**Crystals that contain zirconium: density and mean nearest-neighbour distance**

For 14 crystals that contain zirconium, we calculated the density and mean nearest-neighbour distance. The calculations used r2SCAN+SOC and were carried out in the unnamed code. No calculation was needed for the mean atomic mass. The chemical formula fixes it.

```json
[
  {"crystal": "ZrN", "structure": "NiAs type", "density (g/cm³)": 7.2, "mean atomic mass (u)": 52.6, "mean nearest-neighbour distance (Å)": 2.2944},
  {"crystal": "Zr3Mo2", "structure": "R-3m", "density (g/cm³)": 7.9, "mean atomic mass (u)": 93.1, "mean nearest-neighbour distance (Å)": 2.7580},
  {"crystal": "ZrTe", "structure": "WC type", "density (g/cm³)": 7.5, "mean atomic mass (u)": 109.4, "mean nearest-neighbour distance (Å)": 2.9274},
  {"crystal": "Zr2TaGe2", "structure": "P4/mbm", "density (g/cm³)": 9.2, "mean atomic mass (u)": 101.7, "mean nearest-neighbour distance (Å)": 2.6569},
  {"crystal": "ZrHf2WN4", "structure": "P3m1", "density (g/cm³)": 12.7, "mean atomic mass (u)": 86.0, "mean nearest-neighbour distance (Å)": 2.2035},
  {"crystal": "Zr3Au", "structure": "Pm-3n", "density (g/cm³)": 9.4, "mean atomic mass (u)": 117.7, "mean nearest-neighbour distance (Å)": 2.8327},
  {"crystal": "Zr3O", "structure": "R-3c", "density (g/cm³)": 6.7, "mean atomic mass (u)": 72.4, "mean nearest-neighbour distance (Å)": 2.2698},
  {"crystal": "Zr2GaC", "structure": "P6_3/mmc", "density (g/cm³)": 6.4, "mean atomic mass (u)": 66.0, "mean nearest-neighbour distance (Å)": 2.4712},
  {"crystal": "ZrTi2C3", "structure": "Immm", "density (g/cm³)": 5.5, "mean atomic mass (u)": 37.2, "mean nearest-neighbour distance (Å)": 2.1948},
  {"crystal": "Zr3N", "structure": "P6_322", "density (g/cm³)": 6.5, "mean atomic mass (u)": 71.9, "mean nearest-neighbour distance (Å)": 2.2669},
  {"crystal": "ZrMoN2", "structure": "P-6m2", "density (g/cm³)": 8.2, "mean atomic mass (u)": 53.8, "mean nearest-neighbour distance (Å)": 2.1900},
  {"crystal": "Zr4O", "structure": "Pm-3m", "density (g/cm³)": 6.7, "mean atomic mass (u)": 76.2, "mean nearest-neighbour distance (Å)": 2.4626},
  {"crystal": "Zr4Ti4Ag3Au", "structure": "I4mm", "density (g/cm³)": 7.8, "mean atomic mass (u)": 89.7, "mean nearest-neighbour distance (Å)": 2.8402},
  {"crystal": "ZrGeN2", "structure": "P-6m2", "density (g/cm³)": 6.2, "mean atomic mass (u)": 48.0, "mean nearest-neighbour distance (Å)": 2.2969}
]
```

In most cases, the crystals with the higher mean atomic mass also show the larger mean nearest-neighbour distance. The tendency does not hold for ZrHf2WN4 and Zr2GaC. Of the two, ZrHf2WN4 has the higher mean atomic mass, at 86.0 u compared with 66.0 u. But its mean nearest-neighbour distance of 2.2035 Å is smaller than the 2.4712 Å of Zr2GaC. Zr3N and ZrGeN2 also go against the trend. Zr3N has the higher mean atomic mass, at 71.9 u against 48.0 u. Yet its mean nearest-neighbour distance of 2.2669 Å is smaller than the 2.2969 Å of ZrGeN2. ZrTe has the largest mean nearest-neighbour distance in the table. The smallest belongs to ZrMoN2.